Volume per atom and density computed for crystals that contain tin

This file covers 8 crystals that contain tin. Their volume per atom and density are results of calculations with PBE in Quantum ESPRESSO 7.5, not measured values. The mean atomic mass is not a calculated result. It follows directly from the chemical formula.

```
crystal            volume per atom (Å³)  mean atomic mass (u)  density (g/cm³)
SnC3O8 (C2/m)                     11.39                  23.6            3.435
Si7Sn (P-43m)                     22.06                  39.4            2.967
SnSO (P2_13)                      16.34                  55.6            5.650
TaSn2BiO6 (Fm-3m)                 15.72                  72.3            7.641
SnSe2 (Fd-3m)                     28.12                  92.2            5.445
GeSn2 (I-4m2)                     32.11                 103.3            5.344
GeSn3 (P-4m2)                     33.19                 107.2            5.362
SnPb3S4 (Cmmm)                    26.55                 108.6            6.790
```

The mean atomic mass and the volume per atom broadly increase together: where the mean atomic mass is higher, the volume per atom is usually larger. One case that departs from this is TaSn2BiO6, whose mean atomic mass of 72.3 u exceeds the 39.4 u of Si7Sn, while its volume per atom of 15.72 Å³ is smaller than the 22.06 Å³ of Si7Sn. The mean volume per atom is 14.48 Å³ for the 3 crystals that contain oxygen and 28.41 Å³ for the rest of the table. Of the crystals listed, GeSn3 has the largest volume per atom (33.19 Å³) and SnC3O8 the smallest (11.39 Å³).